This table collects 6 crystals of space group P4_2/mbc. Their volume per atom and lattice parameter c were calculated with VASP 6.6.1 at the PBEsol level. Unlike the other columns, the mean atomic mass is worked out from the formula alone.

```
crystal,volume per atom (Å³),c (Å),mean atomic mass (u)
NiAs2O4,13.448,5.6605,38.93
CuAs2O4,14.846,5.5705,39.63
MnAs2O4,15.044,5.7656,38.40
Sn3O4,16.599,6.2617,60.02
Sn2PbO4,17.698,6.5217,72.66
Pb3O4,18.565,6.6744,97.94
```

As a rule of thumb for this set, the larger the volume per atom, the larger the lattice parameter c, with some exceptions. The trend does not hold for CuAs2O4 and NiAs2O4. CuAs2O4 has a larger volume per atom than NiAs2O4 (14.846 Å³ and 13.448 Å³). Its lattice parameter c of 5.5705 Å is still smaller than the 5.6605 Å of NiAs2O4. Among the crystals in the table, Pb3O4 has the largest lattice parameter c at 6.6744 Å, and CuAs2O4 has the smallest at 5.5705 Å. The mean lattice parameter c is 5.6655 Å for the 3 crystals that contain arsenic and 6.4859 Å for all the others.